Overview of densities of states near the Fermi level in crystals of three elements

For 16 crystals of three elements, the densities of states near the Fermi level were calculated with PBE in GPAW 26.7.0. The results are given below. All structures had previously been relaxed with LDA. The column for mean atomic mass is derived from the formula of each crystal and involves no calculation.

```
crystal    structure  mean atomic mass (u)  DOS within 0.2 eV of the Fermi level (states/eV per atom)
ZrZnIr4        F-43m                   154                                                       0.78
TiTaCo6       P4/mmm                    73                                                       1.02
HgPtPb          Imma                   201                                                       0.41
In3Cu3Sb2       Pmm2                    97                                                       0.43
Ta3CN2           R32                    97                                                       0.44
ZrTi3Si4        Pmm2                    43                                                       0.45
GeSn2C           R3m                    81                                                       0.18
AgPtPb          Imma                   170                                                       0.63
HfTiN2        P4/mmm                    64                                                       0.38
Si3Sn3C2        P3m1                    58                                                       0.37
AlPtPb          Imma                   143                                                       0.25
Cu3Au3Bi2       Amm2                   150                                                       0.35
Ga2BiAs          R3m                   106                                                       0.09
Pt3PbS4         Pmmm                   115                                                       0.40
AlRe2B2         Cmmm                    84                                                       0.30
Ti2TaCu3        P3m1                    78                                                       1.01
```

TiTaCo6 shows the highest density of states near the Fermi level in the table (1.02 states/eV per atom). The lowest density of states near the Fermi level belongs to Ga2BiAs (0.09 states/eV per atom). Sorting by density of states near the Fermi level does not produce any recognizable order in the mean atomic mass. Splitting the table, the 3 crystals that contain tantalum give a mean density of states near the Fermi level of 0.82 states/eV per atom and the others a mean of 0.39 states/eV per atom.